## Band gap, density and volume per atom of crystals of space group Cc

For 14 crystals of space group Cc, the table reports band gap, density and volume per atom as obtained from calculations with rev-vdW-DF2. These calculations were carried out in VASP. The column of mean atomic masses is derived from the formulas, not from the calculations.

| crystal | band gap (eV) | density (g/cm³) | volume per atom (Å³) | mean atomic mass (u) |
|---|---|---|---|---|
| Hg4Se3S | 0.8 | 8.37 | 26.58 | 133.92 |
| NiBrCl | 0.2 | 4.10 | 23.47 | 58.02 |
| WMoSe4 | 0.9 | 8.02 | 20.56 | 99.28 |
| GeSnS2 | 1.1 | 4.63 | 22.88 | 63.86 |
| WMoS4 | 0.9 | 6.32 | 17.88 | 68.01 |
| Ge2SeS | 0.9 | 4.76 | 22.36 | 64.07 |
| Ge4Se3S | 0.7 | 5.10 | 22.78 | 69.94 |
| SnPHO3 | 3.5 | 3.89 | 14.14 | 33.11 |
| PdBrCl | 0.6 | 4.88 | 25.13 | 73.92 |
| ReMoS4 | 0.0 | 6.43 | 17.65 | 68.40 |
| WMoTe4 | 0.8 | 8.55 | 25.58 | 131.70 |
| Ge3SnSe4 | 0.7 | 5.53 | 24.51 | 81.56 |
| MoBr2O2 | 1.1 | 4.24 | 22.52 | 57.55 |
| PtBrCl | 0.7 | 6.81 | 25.23 | 103.48 |

Across the table, the volume per atom is largest for Hg4Se3S and smallest for SnPHO3. The two values are 26.58 Å³ and 14.14 Å³. In most cases, a higher mean atomic mass goes with a larger volume per atom. One exception concerns WMoSe4 and NiBrCl. Of the two, WMoSe4 has the higher mean atomic mass, at 99.28 u compared with 58.02 u. Its volume per atom of 20.56 Å³ is nevertheless smaller than the 23.47 Å³ found for NiBrCl. Another exception involves ReMoS4 and MoBr2O2. Here ReMoS4 has a higher mean atomic mass, 68.40 u versus 57.55 u. Its volume per atom of 17.65 Å³ is still smaller than the 22.52 Å³ of MoBr2O2. A single element is replaced by the next one down its group in the series WMoS4 17.88 Å³, WMoSe4 20.56 Å³, WMoTe4 25.58 Å³. Each replacement raises the volume per atom.